# Computed maximum zone-centre phonon frequency without LO shift, minimum optical phonon frequency and lattice parameter a across crystals of space group P-6m2 that contain selenium

The table lists the maximum zone-centre phonon frequency without LO shift, minimum optical phonon frequency and lattice parameter a of 9 crystals of space group P-6m2 that contain selenium, calculated with rev-vdW-DF2 in VASP 6.6.1. No calculation is involved in the mean atomic mass, which is determined by the formula.

```json
[
  {"crystal": "MoTeSe", "max. phonon at Γ, no LO shift (cm⁻¹)": 330.0, "min. optical phonon at Γ (cm⁻¹)": 26.5, "mean atomic mass (u)": 100.84, "a (Å)": 3.42},
  {"crystal": "CrWSe4", "max. phonon at Γ, no LO shift (cm⁻¹)": 386.4, "min. optical phonon at Γ (cm⁻¹)": 23.8, "mean atomic mass (u)": 91.95, "a (Å)": 3.25},
  {"crystal": "WTeSe", "max. phonon at Γ, no LO shift (cm⁻¹)": 286.9, "min. optical phonon at Γ (cm⁻¹)": 22.9, "mean atomic mass (u)": 130.14, "a (Å)": 3.41},
  {"crystal": "In2TeSe", "max. phonon at Γ, no LO shift (cm⁻¹)": 204.1, "min. optical phonon at Γ (cm⁻¹)": 21.5, "mean atomic mass (u)": 109.05, "a (Å)": 4.21},
  {"crystal": "WSnSe4", "max. phonon at Γ, no LO shift (cm⁻¹)": 271.9, "min. optical phonon at Γ (cm⁻¹)": 20.9, "mean atomic mass (u)": 103.07, "a (Å)": 3.51},
  {"crystal": "Al2TeSe", "max. phonon at Γ, no LO shift (cm⁻¹)": 439.5, "min. optical phonon at Γ (cm⁻¹)": 20.6, "mean atomic mass (u)": 65.13, "a (Å)": 3.93},
  {"crystal": "Ga2TeSe", "max. phonon at Γ, no LO shift (cm⁻¹)": 283.5, "min. optical phonon at Γ (cm⁻¹)": 20.1, "mean atomic mass (u)": 86.50, "a (Å)": 3.96},
  {"crystal": "WSeO", "max. phonon at Γ, no LO shift (cm⁻¹)": 671.9, "min. optical phonon at Γ (cm⁻¹)": 16.6, "mean atomic mass (u)": 92.94, "a (Å)": 3.03},
  {"crystal": "InSe", "max. phonon at Γ, no LO shift (cm⁻¹)": 218.4, "min. optical phonon at Γ (cm⁻¹)": 13.7, "mean atomic mass (u)": 96.90, "a (Å)": 4.06}
]
```

As a rule, though with exceptions, the crystals with a larger lattice parameter a have a lower maximum zone-centre phonon frequency without LO shift. The tendency does not hold for Al2TeSe and WTeSe. Although Al2TeSe has the larger lattice parameter a, 3.93 Å compared with 3.41 Å, its maximum zone-centre phonon frequency without LO shift of 439.5 cm⁻¹ is higher than the 286.9 cm⁻¹ of WTeSe.